Shear modulus, bulk modulus and Debye temperature of crystals that contain nitrogen, calculated values

Using LDA in ABINIT 10.8.3, we calculated the shear modulus, bulk modulus and Debye temperature of 6 crystals that contain nitrogen, which the table below summarizes.

| crystal | structure | shear modulus (GPa) | bulk modulus (GPa) | elastic Debye temperature (K) |
|---|---|---|---|---|
| ScAlN2 | R-3m | 172 | 246.7 | 974.0 |
| Sr6BiSbN2 | Fm-3m | 44 | 54.1 | 308.1 |
| GaAlN2 | R-3m | 191 | 263.2 | 904.3 |
| LiZnN | half-Heusler | 102 | 140.9 | 694.7 |
| InAlN2 | R-3m | 143 | 227.7 | 691.4 |
| ScAl2N3 | I-4m2 | 72 | 188.1 | 679.9 |

Crystals with a higher shear modulus tend to have a higher Debye temperature as well. GaAlN2 departs from this trend. Its shear modulus is higher than that of ScAlN2 (191 GPa against 172 GPa), yet its Debye temperature is lower (904.3 K against 974.0 K).